Here we list Debye temperature, formation energy and elastic constant C44 for 15 crystals of space group Pm-3n. The calculations used PET-OMAD-S and were run in UPET 0.3.1.

| crystal | elastic Debye temperature (K) | formation energy (eV/atom) | C44 (GPa) |
|---|---|---|---|
| GaMo3 | 471 | −0.1908 | 102.1 |
| Nb3Au | 285 | −0.1429 | 37.3 |
| Ta3Al | 282 | −0.1319 | 47.5 |
| Nb3Al | 319 | −0.1773 | 36.7 |
| V3Au | 359 | −0.0898 | 51.8 |
| Ti3Pt | 381 | −0.6767 | 75.9 |
| Ti3Hg | 378 | −0.2096 | 65.9 |
| V3Pt | 426 | −0.4527 | 86.1 |
| Ta3Pt | 302 | −0.4348 | 75.0 |
| Zr3Sn | 249 | −0.4292 | 20.3 |
| GaRe3 | 287 | 0.2199 | 46.9 |
| AlW3 | 382 | −0.0349 | 104.1 |
| Zr3Al | 307 | −0.2611 | 27.9 |
| Ta3Au | 253 | −0.0837 | 44.9 |
| Nb3Pt | 331 | −0.4325 | 58.8 |

The elastic constant C44 is highest for AlW3 and lowest for Zr3Sn. The values are 104.1 GPa and 20.3 GPa. Crystals with a higher Debye temperature mostly have a higher elastic constant C44 as well. There are exceptions. Nb3Al is an exception. Its Debye temperature is higher than that of Ta3Al (319 K against 282 K). Yet its elastic constant C44 is lower: 36.7 GPa against 47.5 GPa. A similar Debye temperature does not mean a similar elastic constant C44. Ta3Pt and Zr3Al have 302 K and 307 K, but 75.0 GPa and 27.9 GPa.